### Calculated ionisation energy, band gap and surface energy of films that contain potassium

For each of 14 films that contain potassium, the table records the ionisation energy, band gap and surface energy as calculated with PBEsol in GPAW.

```
crystal	crystal structure	film	ionisation energy (eV)	band gap (eV)	surface energy (J/m²)
K3AuGe4(100)	Pmmn	16.4 Å	3.06	0.213	0.346
KCu3S2(100)	C2/m	19.8 Å	3.45	0.303	0.539
KNaTe(001)	Pnma	13.9 Å	3.56	1.868	0.303
KScO2(11-20)	R-3m	4.8 Å	3.65	2.260	1.265
KBiS2(11-20)	R-3m	10.2 Å	4.37	1.165	0.495
KCuS2(100)	Cmcm	13.5 Å	4.71	0.306	0.208
KAg2SbTe4(100)	I-42m	11.0 Å	4.72	0.463	0.166
K2S3(100)	Cmc2_1	14.3 Å	4.74	1.308	0.274
K2PtH4(100)	I4/mmm	5.7 Å	4.82	3.022	0.230
CsKMnH6(110)	F-43m	9.0 Å	4.99	1.719	0.154
RbKCl2(11-20)	R-3m	6.8 Å	5.57	4.114	0.262
KI(001)	rock salt	14.0 Å	5.74	3.988	0.096
KClO4(001)	Pnma	7.3 Å	7.51	5.746	0.103
KBrF6(11-20)	R-3	3.8 Å	8.40	3.839	0.064
```

At one end of the range stands KScO2(11-20), with a surface energy of 1.265 J/m². At the other stands KBrF6(11-20), with 0.064 J/m². There is a general tendency for the ionisation energy to be lower in crystals with a higher surface energy. The tendency does not hold for KScO2(11-20) and K3AuGe4(100). With a surface energy of 1.265 J/m², KScO2(11-20) exceeds K3AuGe4(100) (0.346 J/m²), while its ionisation energy of 3.65 eV is higher than the 3.06 eV of K3AuGe4(100).